The defect formation energy and gap between filled and empty levels given here for 12 point defects in crystals that contain selenium are calculated values, obtained with PBE in GPAW 26.7.0.

```
crystal,crystal structure,defect,defect formation energy (eV),gap between filled and empty levels (eV)
Cd2HgSeS2,P3m1,"Cd-on-Hg antisite, cell of 24 atoms",-0.938,0.3
CdHgSeS,R3m,"Cd-on-Hg antisite, cell of 28 atoms",-0.873,0.0
Pb4TeSeS2,R3m,"Se-on-Te antisite, cell of 32 atoms",-0.311,0.4
KNaLi2Se2,P4mm,"K-on-Na antisite, cell of 24 atoms",-0.198,2.3
Ga2SeS,–,"S-on-Se antisite, sheet, cell of 36 atoms",-0.179,2.0
Cd3TeSeS,Imm2,"S-on-Se antisite, cell of 30 atoms",0.013,0.4
Zn5CdSeS5,P3m1,"S vacancy (site 5 of 5), cell of 35 atoms",1.991,1.8
Cd7Se2S5,R3m,"Cd interstitial, cell of 43 atoms",2.083,0.0
Cd2TeSe,P-4m2,"Te vacancy, cell of 31 atoms",2.337,0.9
Cd2SeS,P-4m2,"Se vacancy, cell of 31 atoms",2.738,1.1
ZnCdSeS,Cm,"Se-on-Cd antisite (site 1 of 3), cell of 36 atoms",2.754,0.9
WSe2,–,"W-on-Se antisite, sheet, cell of 36 atoms",5.398,0.0
```

The gap between filled and empty levels and the defect formation energy vary largely independently of each other in the table. The mean defect formation energy is 0.809 eV among the 9 crystals that contain sulfur and 2.512 eV among the others. The defect formation energy ranges from −0.938 eV for the Cd-on-Hg antisite in Cd2HgSeS2 to 5.398 eV for the W-on-Se antisite in WSe2. Neutral defects are assumed throughout, and their energies are referred to the pure elements, with which atoms are exchanged.